## Calculated mean nearest-neighbour distance and work function of films with (010) faces

Calculated mean nearest-neighbour distance and work function are given for 6 films with (010) faces, using r2SCAN as implemented in the unnamed code.

| crystal | crystal structure | film | mean nearest-neighbour distance (Å) | work function (eV) |
|---|---|---|---|---|
| UReB4(010) | Cmmm | 13.9 Å | 1.987 | 3.1 |
| Hf2NbVN4(010) | Cm | 7.8 Å | 2.057 | 3.5 |
| TiAl4Co(010) | Amm2 | 5.9 Å | 2.522 | 4.3 |
| WMoSi2Ge2(010) | Amm2 | 4.6 Å | 2.526 | 4.4 |
| NiPdGe2(010) | P2_1/m | 5.3 Å | 2.342 | 4.5 |
| NiCuAgSn(010) | P2_1/m | 8.6 Å | 2.593 | 4.6 |

The largest mean nearest-neighbour distance in the table belongs to NiCuAgSn(010) (2.593 Å), the smallest to UReB4(010) (1.987 Å). Crystals with a larger work function tend to have a larger mean nearest-neighbour distance as well. Compared with TiAl4Co(010), NiPdGe2(010) has a larger work function (4.5 eV versus 4.3 eV) and yet a smaller mean nearest-neighbour distance (2.342 Å versus 2.522 Å).